This section collects the longitudinal speed of sound and elastic constant C44 of 15 crystals of space group P3m1. Every value was obtained from SevenNet-l3i5+D3(BJ) calculations carried out in SevenNet 0.13.0.

```
crystal      longitudinal speed of sound (km/s)  C44 (GPa)
GaAlN2                                    8.342         92
YAlN2                                     6.765         25
AlIn2N3                                   6.128         47
Al4As3P                                   5.967         26
GaInN2                                    5.961         54
AlIn2P3                                   5.121         29
Al4SbAs3                                  5.063         23
Al4BiAs3                                  4.468         19
AlIn2As3                                  4.267         20
ZnHgS2                                    3.805         16
AlIn2Sb3                                  3.443         11
BeCd3Te2Se2                               3.413         11
Zn3HgTe4                                  3.228         13
GaInSb2                                   3.211         11
Cd3HgTe2Se2                               2.979          9
```

Of the crystals listed, GaAlN2 has the highest elastic constant C44 (92 GPa), while the lowest elastic constant C44 belongs to Cd3HgTe2Se2 (9 GPa). In these crystals, a higher longitudinal speed of sound generally goes along with a higher elastic constant C44. Comparing YAlN2 with GaInN2 shows a departure from the tendency: YAlN2 has the higher longitudinal speed of sound (6.765 km/s versus 5.961 km/s) but the lower elastic constant C44 (25 GPa versus 54 GPa). For the 4 crystals that contain nitrogen, the elastic constant C44 averages 54 GPa. The remaining entries average 17 GPa.